## Computed shear modulus, elastic constant C11 and volume per atom for crystals of four elements

In the following table, 10 crystals of four elements are compared by their shear modulus, elastic constant C11 and volume per atom, as calculated with PET-MAD-S 1.6+D3(BJ) in UPET.

```
crystal             shear modulus (GPa)  C11 (GPa)  volume per atom (Å³)
Ga4SbAsP2 (I-4)                   42.49        107                  22.4
Ba2TiSnO6 (P4/mmm)               111.56        309                  13.3
TiSn3Se4S4 (P3m1)                 21.06        119                  23.5
AlCd2AgSe4 (I-42m)                16.06         68                  26.2
ZnAlInS4 (I-4)                    25.82         67                  21.9
LiGaTeS (R3m)                     16.23         71                  24.5
YSc3Al4N8 (R-3m)                 161.91        446                  10.1
Y2Sc3Al2N7 (R3m)                 143.13        377                  11.2
Hf3TiSe4S4 (P3m1)                 20.78        128                  22.8
GaCd2CuS4 (I-42m)                 21.82         84                  21.5
```

Among these crystals, AlCd2AgSe4 shows the largest volume per atom (26.2 Å³), while YSc3Al4N8 shows the smallest (10.1 Å³). There is a general tendency for the shear modulus to be lower when the volume per atom is larger. The tendency does not hold for Ga4SbAsP2 and GaCd2CuS4: Ga4SbAsP2 has the larger volume per atom of the two, 22.4 Å³ against 21.5 Å³, but its shear modulus, 42.49 GPa, is higher than that of GaCd2CuS4, 21.82 GPa. The 3 crystals that contain selenium have a mean volume per atom of 24.2 Å³, compared with 17.8 Å³ for the rest.